# Calculated maximum shift of a host atom and defect formation energy of point defects in crystals that contain lithium

The table below holds the maximum shift of a host atom and defect formation energy for 17 point defects in crystals that contain lithium. All values are computed with SevenNet-l3i5 in SevenNet.

| crystal | crystal structure | defect | max. shift of a host atom (Å) | defect formation energy (eV) |
|---|---|---|---|---|
| LiGaSeS | P3m1 | Ga interstitial, cell of 37 atoms | 1.983 | 1.246 |
| LiIO3 | P6_3 | F interstitial, cell of 31 atoms | 1.638 | -0.439 |
| LiCl | Immm | Cl interstitial, +1.6% biaxial strain in the (110) plane, cell of 33 atoms | 1.237 | 2.364 |
| CsLiH4SO5 | Cm | O vacancy (site 3 of 4), cell of 23 atoms | 0.957 | 3.729 |
| LiGe2N3 | Cmc2_1 | Li interstitial, cell of 37 atoms | 0.932 | 0.605 |
| LiTaO3 | R-3 | Li interstitial, cell of 41 atoms | 0.298 | -0.966 |
| Li4GeO4 | Cmcm | Ge vacancy, cell of 35 atoms | 0.265 | 11.980 |
| Li3AlGa2O6 | Cm | O vacancy (site 3 of 4), cell of 35 atoms | 0.260 | 5.140 |
| Li2Al3AgO6 | C2/m | O vacancy (site 3 of 3), cell of 35 atoms | 0.207 | 7.242 |
| LiNbO2 | P6_3/mmc | Nb vacancy, cell of 31 atoms | 0.159 | 3.488 |
| LiSiBO4 | I-4 | B-on-Si antisite, cell of 35 atoms | 0.151 | 3.470 |
| Li2CuS2 | P-4m2 | Cu-on-Li antisite (site 1 of 2), −1.5% biaxial strain in the (001) plane, cell of 30 atoms | 0.146 | 1.439 |
| Li4NF | I4_1/a | F vacancy, cell of 23 atoms | 0.124 | 6.157 |
| LiIn | CsCl type | In-on-Li antisite, cell of 32 atoms | 0.118 | 0.338 |
| Li2CdGe2Sn | R3m | Li vacancy (10-fold site), cell of 23 atoms | 0.061 | 0.949 |
| NaLiAl2O4 | C2/m | Na-on-Li antisite, cell of 32 atoms | 0.057 | 0.770 |
| LiCoAs | P4/nmm | Li vacancy, cell of 23 atoms | 0.047 | 1.134 |

The maximum shift of a host atom and the defect formation energy do not follow each other in any clear way here. The defect formation energy is highest for the Ge vacancy in Li4GeO4, at 11.980 eV, and lowest for the Li interstitial in LiTaO3, at -0.966 eV. For the Ge vacancy in Li4GeO4 I get a maximum shift of a host atom of 0.265 Å and for the O vacancy in Li3AlGa2O6 one of 0.260 Å, nearly the same. The defect formation energy, however, is 11.980 eV for the Ge vacancy in Li4GeO4 and 5.140 eV for the O vacancy in Li3AlGa2O6.